For 8 point defects in crystals that contain indium, the following table gives the maximum shift of a host atom, defect formation energy and density of states near the Fermi level as calculated with PBE in VASP.

```json
[
  {"crystal": "Ti4AlInN2", "crystal structure": "P-6m2", "defect": "Ti vacancy (site 1 of 2), cell of 31 atoms", "max. shift of a host atom (Å)": 0.090, "defect formation energy (eV)": 3.4, "DOS within 0.4 eV of the Fermi level (states/eV per atom)": 0.47},
  {"crystal": "MgIn3Pt2", "crystal structure": "R3m", "defect": "Mg vacancy, cell of 23 atoms", "max. shift of a host atom (Å)": 0.094, "defect formation energy (eV)": 2.0, "DOS within 0.4 eV of the Fermi level (states/eV per atom)": 0.42},
  {"crystal": "Al5InAs6", "crystal structure": "P-3m1", "defect": "As vacancy (site 3 of 3), cell of 35 atoms", "max. shift of a host atom (Å)": 0.207, "defect formation energy (eV)": 1.3, "DOS within 0.4 eV of the Fermi level (states/eV per atom)": 0.26},
  {"crystal": "AgInTe2", "crystal structure": "R3m", "defect": "Te vacancy (next to 3 Ag and 1 In), cell of 27 atoms", "max. shift of a host atom (Å)": 0.926, "defect formation energy (eV)": 0.9, "DOS within 0.4 eV of the Fermi level (states/eV per atom)": 0.13},
  {"crystal": "Li2LuIn", "crystal structure": "Heusler", "defect": "In-on-Li antisite, cell of 32 atoms", "max. shift of a host atom (Å)": 0.126, "defect formation energy (eV)": 0.2, "DOS within 0.4 eV of the Fermi level (states/eV per atom)": 0.28},
  {"crystal": "AlInSbAs", "crystal structure": "R3m", "defect": "In-on-Al antisite, cell of 28 atoms", "max. shift of a host atom (Å)": 0.164, "defect formation energy (eV)": 0.1, "DOS within 0.4 eV of the Fermi level (states/eV per atom)": 0.07},
  {"crystal": "AlInSbN", "crystal structure": "P3m1", "defect": "H interstitial, cell of 37 atoms", "max. shift of a host atom (Å)": 0.598, "defect formation energy (eV)": -0.3, "DOS within 0.4 eV of the Fermi level (states/eV per atom)": 0.24},
  {"crystal": "InCu3O2", "crystal structure": "R-3m", "defect": "O interstitial, cell of 25 atoms", "max. shift of a host atom (Å)": 0.986, "defect formation energy (eV)": -0.9, "DOS within 0.4 eV of the Fermi level (states/eV per atom)": 0.21}
]
```

If you sort the crystals by defect formation energy, the maximum shift of a host atom generally falls as you go, if not at every single step. Not all crystals follow this pattern. The defect formation energy is higher for the As vacancy in Al5InAs6 (1.3 eV) than for the In-on-Li antisite in Li2LuIn (0.2 eV), whereas the maximum shift of a host atom of the As vacancy in Al5InAs6 (0.207 Å) is larger than that of the In-on-Li antisite in Li2LuIn (0.126 Å). Of all the crystals in the table, the Ti vacancy in Ti4AlInN2 has the highest defect formation energy at 3.4 eV, while the O interstitial in InCu3O2 has the lowest defect formation energy at -0.9 eV.